# Table of mean nearest-neighbour distance, elastic constant C12 and longitudinal speed of sound: crystals of four elements

This memo covers 14 crystals of four elements. Their mean nearest-neighbour distance, elastic constant C12 and longitudinal speed of sound were calculated with SevenNet using SevenNet-0, and the results are tabulated below.

| crystal | structure | mean nearest-neighbour distance (Å) | C12 (GPa) | longitudinal speed of sound (km/s) |
|---|---|---|---|---|
| Al2InB3N6 | P3m1 | 1.67 | 154.72 | 8.219 |
| Al2GaInO6 | R32 | 1.95 | 172.89 | 7.378 |
| LaAl2BiO6 | P4/mmm | 2.05 | 136.32 | 6.725 |
| ScAlCu2O4 | P312 | 1.90 | 66.67 | 6.657 |
| ZrHf3Mo2N6 | R3 | 2.22 | 146.66 | 5.807 |
| AlGaIn3P5 | R3m | 2.46 | 44.77 | 4.944 |
| SrTi2PbO6 | I4mm | 2.03 | 69.73 | 4.403 |
| YFeNiPt3 | P-6m2 | 2.66 | 110.57 | 4.047 |
| Ca2LaSiP | P4mm | 2.89 | 16.48 | 4.020 |
| TiZnCu2Se4 | I-42m | 2.44 | 52.49 | 3.857 |
| ZnSnBi2O6 | R3 | 2.12 | 103.25 | 3.804 |
| SrMnAgAs2 | I-4m2 | 2.80 | 40.63 | 3.563 |
| RbLi2BiI6 | Fm-3m | 3.38 | 11.94 | 2.943 |
| CsRb3I2Br2 | I4/mmm | 3.63 | 4.92 | 2.143 |

On the whole, crystals with a higher longitudinal speed of sound also have a higher elastic constant C12. This does not hold for every pair. AlGaIn3P5 has the higher longitudinal speed of sound (4.944 km/s against 3.804 km/s for ZnSnBi2O6), yet its elastic constant C12 is lower: 44.77 GPa against 103.25 GPa. At the top of the range for elastic constant C12 is Al2GaInO6, with 172.89 GPa. At the bottom is CsRb3I2Br2, with 4.92 GPa. For the 3 entries that contain indium, the mean elastic constant C12 is 124.13 GPa. The remaining entries have a mean of 69.06 GPa. Whether each of these crystals can actually be prepared is not shown by such calculations, and some of them are purely hypothetical.